Elastic constant C11 and Fermi velocity for crystals of two elements

This page gathers elastic constant C11 and Fermi velocity for 15 crystals of two elements. None of these numbers are measured. They come from LDA calculations run in VASP.

| crystal | structure | C11 (GPa) | mean Fermi velocity (×10⁵ m/s) |
|---|---|---|---|
| Li3Au | Fm-3m | 45.5 | 7.22 |
| YTl | CsCl type | 80.1 | 3.43 |
| YIn3 | Cu3Au type | 109.7 | 7.16 |
| Al2Cd | CdI2 type | 112.7 | 12.26 |
| MnPd | CsCl type | 153.5 | 5.04 |
| ScBi | rock salt | 164.4 | 6.46 |
| Ag3Au | Cu3Au type | 180.7 | 10.82 |
| ScGe | rock salt | 209.2 | 5.34 |
| Pt3Pb | Cu3Au type | 275.3 | 3.04 |
| GaPt3 | Cu3Au type | 366.9 | 3.62 |
| VRu | CsCl type | 381.4 | 3.24 |
| NiPt3 | Cu3Au type | 388.6 | 3.02 |
| MnNi2 | CdI2 type | 474.6 | 2.65 |
| VB | rock salt | 619.0 | 4.43 |
| CrN | rock salt | 656.1 | 3.40 |

If you compare pairs of crystals, the one with the higher elastic constant C11 mostly has the lower Fermi velocity. The tendency does not hold for Ag3Au and YTl. The elastic constant C11 of Ag3Au is 180.7 GPa and that of YTl is 80.1 GPa, but the Fermi velocity of Ag3Au (10.82 ×10⁵ m/s) is higher than that of YTl (3.43 ×10⁵ m/s). We see the same kind of exception with VB and Pt3Pb. With 619.0 GPa, VB has a higher elastic constant C11 than Pt3Pb at 275.3 GPa, but VB has a Fermi velocity of 4.43 ×10⁵ m/s, which is higher than the 3.04 ×10⁵ m/s found for Pt3Pb.